### Crystals of space group Pm-3m that contain boron: density and lattice parameter a

For 10 crystals of space group Pm-3m that contain boron, the density and lattice parameter a were calculated with LDA. The calculations were run in GPAW 26.7.0, and the results are collected in the table below.

```
crystal  density (g/cm³)  a (Å)
CaB6                2.55   4.09
SrB6                3.58   4.14
Sc3SnB              4.66   4.55
CeB6                5.09   4.06
Sc3PbB              6.13   4.57
ScRh3B              9.15   4.04
YRh3B               9.68   4.12
LaRh3B             10.26   4.20
CeRh3B             10.62   4.16
LuRh3B             11.96   4.09
```

In this table, the lattice parameter a and the density show no clear relation. Among the 3 entries that contain scandium, the mean lattice parameter a is 4.39 Å. Among the other entries, it is 4.12 Å.